### Computed mean nearest-neighbour distance, formation energy and band gap for a set of crystals of space group C2/m

For 6 crystals of space group C2/m, the table reports the mean nearest-neighbour distance, formation energy and band gap. All entries come from revPBE+D3 calculations that we run in SIESTA.

```
crystal  mean nearest-neighbour distance (Å)  formation energy (eV/atom)  band gap (eV)
In4GeO8                                2.049                     −1.5110           0.83
Ga4GeO8                                1.886                     −1.8105           1.98
Ga2O3                                  1.893                     −1.8197           2.01
AlGaO3                                 1.865                     −2.4093           3.03
Al4GeO8                                1.814                     −2.7023           3.69
Al2O3                                  1.795                     −2.9693           4.63
```

Of all entries, Al2O3 shows the largest band gap, at 4.63 eV, while In4GeO8 shows the smallest band gap, at 0.83 eV. The order by formation energy is the exact reverse of the order by band gap for every crystal in the table. For the 3 entries that contain aluminium, the average band gap comes to 3.78 eV, while the remaining entries average 1.61 eV. In the series Al4GeO8 3.69 eV, Ga4GeO8 1.98 eV, In4GeO8 0.83 eV, one element moves down its group of the periodic table, and the band gap decreases with every step.